## Band gap, effective electron mass and volume per atom of crystals of four elements

This screening covered 12 crystals of four elements. Their band gap, effective electron mass and volume per atom were computed with r2SCAN in VASP 6.6.1 and are collected in the table. The mean atomic mass is not a calculated result. It follows directly from the chemical formula.

```
crystal      structure  band gap (eV)  mean atomic mass (u)  electron mass (mₑ)  volume per atom (Å³)
HfSiGeO6            P2           5.07                  41.7                0.61                17.918
LaLu5Al2O12         Cm           4.60                  63.0                0.41                12.885
BaHf2PbO6         I4mm           3.99                  79.8                0.43                14.307
Ba2HI2F         P2_1/m           3.94                  91.4                0.62                29.175
ZrTiSn2O6        Fm-3m           2.14                  47.3                0.26                13.099
Lu4Cu4Se7S        Imm2           1.51                  96.2                0.27                25.372
NaAsNCl            R3m           1.34                  36.8                0.53                15.965
Ca8Bi3SbO2        Amm2           1.23                  78.7                0.24                26.377
Sc3AlGa4As8         Pm           1.10                  65.0                0.10                25.063
YSc2In2N5         Cmmm           1.06                  47.8                0.17                12.667
Cd6TeSe2S3          Cm           0.94                  88.0                0.12                28.087
La2TeSO2          C2/m           0.58                  78.2                0.38                21.616
```

Ba2HI2F has the largest volume per atom in the set, at 29.175 Å³, while the smallest volume per atom belongs to YSc2In2N5, at 12.667 Å³. In this set, a larger volume per atom generally comes with a higher mean atomic mass, although the relation is not strict. The rule does not hold for every pair. Although HfSiGeO6 has the larger volume per atom (17.918 Å³, compared with 12.885 Å³ for LaLu5Al2O12), its mean atomic mass of 41.7 u is lower than the 63.0 u of LaLu5Al2O12. The same kind of exception appears for NaAsNCl and YSc2In2N5. With 15.965 Å³, NaAsNCl has a larger volume per atom than YSc2In2N5, which has 12.667 Å³. Even so, the mean atomic mass of NaAsNCl (36.8 u) is lower than that of YSc2In2N5 (47.8 u). A calculation of this type does not establish that a crystal can be made, and several of the crystals here exist only on paper.